**Crystals of space group P2/m that contain sulfur: formation energies**

We ran rVV10 calculations in VASP for 13 crystals of space group P2/m that contain sulfur, and the table gives their formation energies. The mean atomic mass is not a result of the calculations. It follows directly from the formula. Calculations like these leave open whether every crystal can be made, and a few of them exist only on paper.

```
crystal     formation energy (eV/atom)  mean atomic mass (u)
VSnS4                           -0.641                  49.6
ZrMoS4                          -1.115                  52.6
ZrPdS4                          -0.915                  54.3
Zr2MoSnS8                       -1.097                  54.5
CrPtS4                          -0.541                  62.6
ZrWS4                           -1.081                  67.2
HfPdS4                          -0.934                  68.9
ZrPtS4                          -0.990                  69.1
TiPt3Se4S4                      -0.553                  89.8
ZrPt3Se4S4                      -0.597                  93.4
NbPt3Se4S4                      -0.454                  93.5
Pt3SnSe4S4                      -0.382                  95.7
Pt3PbSe4S4                      -0.293                 103.0
```

No crystal here exceeds the formation energy of Pt3PbSe4S4, which is -0.293 eV/atom, and none falls below that of ZrMoS4, which is -1.115 eV/atom. Crystals with a higher mean atomic mass mostly have a higher formation energy as well. The tendency does not hold for ZrWS4 and VSnS4. The mean atomic mass of ZrWS4 is higher, at 67.2 u against 49.6 u, but its formation energy is lower: -1.081 eV/atom against -0.641 eV/atom. The 5 crystals that contain selenium have a mean formation energy of -0.456 eV/atom. The others average -0.914 eV/atom.